# The mean nearest-neighbour distance, density of states near the Fermi level, surface energy and work function of films that contain carbon from calculation

Below are the mean nearest-neighbour distance, density of states near the Fermi level, surface energy and work function of 12 films that contain carbon, all calculated with r2SCAN using the unnamed code.

| crystal | crystal structure | film | mean nearest-neighbour distance (Å) | DOS within 0.2 eV of the Fermi level (states/eV per atom) | surface energy (J/m²) | work function (eV) |
|---|---|---|---|---|---|---|
| ZrV2CN2(11-20) | P3m1 | 4.5 Å | 1.9971 | 0.546 | 2.5 | 3.50 |
| ZrCoBC(100) | P4/nmm | 10.1 Å | 1.8278 | 0.433 | 3.0 | 4.37 |
| NbC(110) | rock salt | 7.9 Å | 2.1469 | 0.446 | 3.3 | 3.70 |
| HfTa2C3(001) | Immm | 9.6 Å | 2.2015 | 0.342 | 3.9 | 4.28 |
| ZrTa2C3(11-20) | P-3m1 | 9.6 Å | 2.1719 | 0.335 | 3.5 | 3.61 |
| HfC(110) | rock salt | 4.9 Å | 2.2606 | 0.419 | 4.0 | 3.66 |
| TaNbC2(11-20) | R-3m | 7.9 Å | 2.1420 | 0.422 | 3.4 | 3.82 |
| Ta2NbC3(10-10) | P-3m1 | 8.2 Å | 2.0814 | 0.312 | 3.4 | 4.21 |
| Ta2CS(11-20) | R-3m | 4.9 Å | 2.2300 | 0.511 | 2.0 | 3.93 |
| LaC2(110) | I4/mmm | 14.0 Å | 1.7404 | 0.310 | 0.7 | 2.24 |
| TiTaC2(110) | P4/mmm | 8.8 Å | 2.1269 | 0.238 | 1.6 | 3.75 |
| ScGa3C3(11-20) | P-6m2 | 3.4 Å | 1.9777 | 0.453 | 0.6 | 3.87 |

Crystals with a larger mean nearest-neighbour distance mostly have a higher surface energy as well. The tendency does not hold for Ta2CS(11-20) and Ta2NbC3(10-10). With 2.2300 Å against 2.0814 Å, Ta2CS(11-20) has the larger mean nearest-neighbour distance, but its surface energy, 2.0 J/m², is lower than that of Ta2NbC3(10-10), 3.4 J/m². The same kind of exception appears when I compare TiTaC2(110) with ZrCoBC(100). The mean nearest-neighbour distance of TiTaC2(110) is 2.1269 Å and that of ZrCoBC(100) is 1.8278 Å, so TiTaC2(110) has the larger mean nearest-neighbour distance. Even so, the surface energy of TiTaC2(110) (1.6 J/m²) is lower than that of ZrCoBC(100) (3.0 J/m²).